Calculated volumes per atom for a set of crystals that contain germanium

The table below lists the volumes per atom of 16 crystals that contain germanium, calculated with PET-MAD-S 1.6+D3(BJ) in UPET. Mean atomic masses were not computed in this study but derived from the formulas.

| crystal | structure | mean atomic mass (u) | volume per atom (Å³) |
|---|---|---|---|
| Si6GeC5 | P31m | 25 | 11.613 |
| Si2GeN4 | Imma | 26 | 8.680 |
| SiGeN2 | R3m | 32 | 13.477 |
| Zn2SiGeN4 | Pc | 36 | 10.689 |
| HfSi2GeO8 | Imm2 | 36 | 9.320 |
| ZrHfGe2O8 | Pmm2 | 45 | 10.534 |
| GeSnSe2S2 | Cm | 69 | 22.913 |
| Mg2Ag4Ge2Te5S3 | P1 | 85 | 27.188 |
| RuGe | P2_13 | 87 | 14.180 |
| GePbAsP | R3m | 96 | 29.448 |
| Ti2Pt2SiGe | R3m | 98 | 16.915 |
| Ti3Pt3SiGe2 | C222 | 100 | 17.035 |
| GeSnTe3S | P1 | 101 | 32.521 |
| TiPtGe | half-Heusler | 105 | 17.286 |
| CdAg2GeTe4 | Fmm2 | 114 | 31.707 |
| CdAg2GeTe4 | I-42m | 114 | 31.706 |

On the whole, the higher the mean atomic mass, the larger the volume per atom. The trend has exceptions. HfSi2GeO8 has a higher mean atomic mass than Si6GeC5 (36 u against 25 u), yet its volume per atom, 9.320 Å³, is smaller than that of Si6GeC5, 11.613 Å³. Likewise, ZrHfGe2O8 has a higher mean atomic mass than SiGeN2 (45 u and 32 u), and yet the volume per atom is smaller for ZrHfGe2O8, with 10.534 Å³ as opposed to 13.477 Å³ for SiGeN2. Although the mean atomic mass of Ti3Pt3SiGe2 (100 u) is close to that of GeSnTe3S (101 u), their volume per atom differs clearly, at 17.035 Å³ and 32.521 Å³. At the two ends of the volume per atom range stand GeSnTe3S, at the top with 32.521 Å³, and Si2GeN4, at the bottom with 8.680 Å³.